## Exercise: comparing maximum shift of a host atom and defect formation energy across point defects in crystals that contain lanthanum

For this exercise, 9 point defects in crystals that contain lanthanum were calculated with SevenNet-0+D3(BJ) in SevenNet 0.13.0, and the table gives their maximum shift of a host atom and defect formation energy.

| crystal | crystal structure | defect | max. shift of a host atom (Å) | defect formation energy (eV) |
|---|---|---|---|---|
| La4Y2O9 | C2/m | Y vacancy, cell of 29 atoms | 0.821 | 12.1 |
| La5YO9 | P3m1 | La vacancy (site 5 of 5), cell of 44 atoms | 0.712 | 11.4 |
| La3AgGeS7 | P6_3 | La vacancy, cell of 23 atoms | 1.543 | 8.4 |
| LaOF | P4/nmm | O vacancy, cell of 23 atoms | 0.065 | 7.5 |
| LaGa2BiO6 | R3 | Ga vacancy (site 2 of 2), cell of 29 atoms | 0.450 | 6.7 |
| La2Si3O9 | P6_3/m | O vacancy (2-fold site), cell of 27 atoms | 0.359 | 5.4 |
| KLaTi2O6 | Amm2 | O vacancy (site 3 of 3), cell of 29 atoms | 0.187 | 4.5 |
| LaScNb2O8 | I-4 | O interstitial, cell of 25 atoms | 0.311 | 2.4 |
| La4Ti3O12 | R-3 | H interstitial, cell of 39 atoms | 0.224 | 0.2 |

As a rule, the maximum shift of a host atom and the defect formation energy rise together here, although the rule need not hold for every pair. Not every pair follows this. Although the O interstitial in LaScNb2O8 has a larger maximum shift of a host atom than the O vacancy in LaOF (0.311 Å against 0.065 Å), its defect formation energy is lower (2.4 eV against 7.5 eV).

All defects here are neutral. Their energies refer to atoms exchanged with the pure elements.